Mean nearest-neighbour distance and effective electron mass of crystals of three elements

For this table I ran VASP with PBE on 8 crystals of three elements and took their mean nearest-neighbour distance and effective electron mass from the output.

| crystal | mean nearest-neighbour distance (Å) | electron mass (mₑ) |
|---|---|---|
| AlGa5As6 (C222) | 2.485 | 0.027 |
| Al2TlP3 (I-4m2) | 2.430 | 0.114 |
| Li5SbO5 (C2/m) | 1.984 | 0.546 |
| Rb2PtBr6 (Fm-3m) | 2.794 | 0.573 |
| Li3PO4 (Pnma) | 1.702 | 0.624 |
| Mg3B2Se6 (Pnnm) | 2.176 | 0.634 |
| Te3SeO12 (P-1) | 1.898 | 0.750 |
| Ag2CO3 (P-1) | 1.613 | 0.786 |

As far as I can see, mean nearest-neighbour distance tends to drop as effective electron mass rises in this set. Compare Rb2PtBr6 with Al2TlP3. The effective electron mass of Rb2PtBr6 is 0.573 mₑ, that of Al2TlP3 0.114 mₑ, but the mean nearest-neighbour distance of Rb2PtBr6, 2.794 Å, is larger than that of Al2TlP3, 2.430 Å.